### Table of degree of spin polarisation near the Fermi level, density of states near the Fermi level and maximum atomic spin moment: crystals that contain nickel

Calculations with PBE in VASP give the degree of spin polarisation near the Fermi level, density of states near the Fermi level and maximum atomic spin moment of the 8 crystals that contain nickel collected in the table.

```
crystal           degree of spin polarisation (%)  DOS within 0.2 eV of the Fermi level (states/eV per atom)  max. spin moment of an atom (μB)
Ti2CrNiO6 (R3)                              72.25                                                       0.52                              2.66
Co3NiCu (Imm2)                              69.61                                                       1.06                              1.69
CoNiCu (P3m1)                               69.06                                                       1.12                              1.67
FeNi (Cccm)                                 65.18                                                       0.97                              2.64
Fe3Ni3Si2 (Pmmm)                            54.72                                                       0.64                              2.13
CrNiTe2 (R3m)                               50.15                                                       0.79                              3.34
Fe2NiPt (I4/mmm)                            47.24                                                       0.62                              2.79
Ni2Pd2Rh3 (R3m)                             33.34                                                       1.68                              0.79
```

As a rule, though not always, the crystals whose maximum atomic spin moment is larger are those whose density of states near the Fermi level is lower. An exception is CrNiTe2: its maximum atomic spin moment is larger than that of Ti2CrNiO6 (3.34 μB against 2.66 μB), yet its density of states near the Fermi level is higher (0.79 states/eV per atom against 0.52 states/eV per atom). The density of states near the Fermi level ranges from 0.52 states/eV per atom for Ti2CrNiO6 to 1.68 states/eV per atom for Ni2Pd2Rh3.